### The band gaps of crystals that contain oxygen

Calculations with BLYP in VASP have given us the band gaps of 10 crystals that contain oxygen, which are set out in the table below. All calculations start from structures that had previously been relaxed with PBEsol. The mean atomic mass depends only on the formula, so it is not an outcome of the calculations.

```
crystal             band gap (eV)  mean atomic mass (u)
SrCaZr2O6 (Amm2)             3.67                    41
BaSrTiSnO6 (Pmmm)            2.71                    49
ZrHfTi2O8 (Pmm2)             2.38                    41
Ta2O5 (Cmmm)                 2.23                    63
AlIn3O6 (R3)                 1.98                    47
LaAgSeO (I4_1md)             0.79                    85
Ba8As4H2O (I4/mmm)           0.65                    94
Sr2CdFeO4 (I4/mmm)           0.00                    51
ZrHfNb2O8 (Pmm2)             0.00                    49
Sr2CrGeO6 (P-3m1)            0.00                    40
```

We see no clear relation between the mean atomic mass and the band gap in this table.